We report calculated lattice parameter a, formation energy and band gap for 7 crystals of space group F-43m that contain oxygen. Calculations used PBEsol in Quantum ESPRESSO 7.5.

| crystal | a (Å) | formation energy (eV/atom) | band gap (eV) |
|---|---|---|---|
| Ti4MnFeO8 | 8.4253 | -2.49 | 0.0 |
| SrCaScTcO6 | 7.9042 | -2.69 | 0.0 |
| SrCaScReO6 | 7.9327 | -2.72 | 0.0 |
| MgHfTiPbO6 | 7.9289 | -2.55 | 1.8 |
| KNaTaNbO6 | 7.9333 | -2.65 | 1.9 |
| BaSrTaAlO6 | 7.8688 | -3.14 | 3.6 |
| Li6AsClO5 | 8.3937 | -1.90 | 3.8 |

Among the listed crystals, lattice parameter a is largest for Ti4MnFeO8 (8.4253 Å) and smallest for BaSrTaAlO6 (7.8688 Å). A larger lattice parameter a is mostly accompanied by a higher formation energy. Compared with Li6AsClO5, Ti4MnFeO8 has a larger lattice parameter a (8.4253 Å against 8.3937 Å), while its formation energy is lower (-2.49 eV/atom against -1.90 eV/atom).